For 13 films that contain silicon, the mean nearest-neighbour distance and surface energy were calculated with PBEsol using Quantum ESPRESSO 7.5, and the results are given below.

```
crystal         crystal structure    film  mean nearest-neighbour distance (Å)  surface energy (J/m²)
Si2GeN4(010)               P2_1/m   4.4 Å                               1.6998                  2.740
V2SiC(11-20)                 R-3m   4.3 Å                               2.0564                  2.608
Ru2SiGe(001)                 P2_1   4.8 Å                               2.4231                  2.317
HfSiO4(110)                 F-43m  11.7 Å                               1.6713                  1.582
Si5GeC2(11-20)                R3m   4.9 Å                               2.0556                  1.136
VCoSi(100)                   Pnma   8.8 Å                               2.3057                  3.479
Si3C(11-20)                  P3m1  10.1 Å                               1.9952                  0.631
TiSi(010)                    Cmmm  10.3 Å                               2.6216                  1.404
ZnSiN2(11-20)                P3m1   9.1 Å                               1.7635                  1.139
TiNbSi2(010)                 Immm   8.9 Å                               2.5689                  1.506
ZrSiO4(110)                 F-43m  11.7 Å                               1.6741                  1.444
Pt2SiGe(010)               Pmc2_1  12.1 Å                               2.4075                  1.958
MnSi(001)                   P2_13   9.0 Å                               2.3101                  2.440
```

The largest mean nearest-neighbour distance in the table is found for TiSi(010) (2.6216 Å), the smallest for HfSiO4(110) (1.6713 Å). Within this set of crystals, the mean nearest-neighbour distance cannot be inferred from the surface energy, since no clear connection between the two is present.